## Table of crystals of space group I-4m2 with their maximum zone-centre phonon frequency without LO shift and mean nearest-neighbour distance

Calculations with PET-MAD-S 1.6, run in UPET, provide the maximum zone-centre phonon frequency without LO shift and mean nearest-neighbour distance of the 10 crystals of space group I-4m2 in the table below.

```
crystal     max. phonon at Γ, no LO shift (cm⁻¹)  mean nearest-neighbour distance (Å)
CaMgHN                                    1039.0                                2.248
Si5Ge2C3                                   738.5                                2.015
KScF4                                      581.4                                2.046
Au4IN                                      504.2                                2.241
Hf2Si3Ge5                                  373.9                                2.465
Ga2CuAsS2                                  334.0                                2.338
In5SbAs2P2                                 308.3                                2.622
GaSnSbS4                                   240.8                                2.583
In2GeTe4                                   170.5                                2.889
Hg3Pb2Se5                                  162.7                                2.768
```

In most cases, a crystal with a larger mean nearest-neighbour distance shows a lower maximum zone-centre phonon frequency without LO shift. The tendency does not hold for CaMgHN and KScF4. Although CaMgHN has a larger mean nearest-neighbour distance (2.248 Å against 2.046 Å), its maximum zone-centre phonon frequency without LO shift is higher than that of KScF4 (1039.0 cm⁻¹ against 581.4 cm⁻¹). Although the mean nearest-neighbour distance of CaMgHN (2.248 Å) almost equals that of Au4IN (2.241 Å), their maximum zone-centre phonon frequencies without LO shift differ clearly: 1039.0 cm⁻¹ against 504.2 cm⁻¹.